The table below lists the work function and density of states near the Fermi level of 6 films with (100) faces that contain silicon, calculated with revPBE in GPAW 26.7.0. The geometries used here come from an earlier relaxation with PBEsol.

| crystal | crystal structure | film | work function (eV) | DOS within 0.2 eV of the Fermi level (states/eV per atom) |
|---|---|---|---|---|
| WMoSi4(100) | C2/m | 15.7 Å | 4.40 | 0.3 |
| PtSi(100) | Pnma | 13.9 Å | 4.89 | 0.3 |
| ZrNiSi2(100) | Pmn2_1 | 7.7 Å | 3.91 | 0.3 |
| TiPtSi2(100) | Pmn2_1 | 8.1 Å | 4.32 | 0.5 |
| TaPtSi2(100) | Pmn2_1 | 5.2 Å | 4.62 | 0.5 |
| ZrCo2Si2(100) | I4/mmm | 3.7 Å | 4.50 | 0.9 |

The work function is largest for PtSi(100) and smallest for ZrNiSi2(100), at 4.89 eV and 3.91 eV respectively. No clear trend connects the density of states near the Fermi level with the work function for these crystals.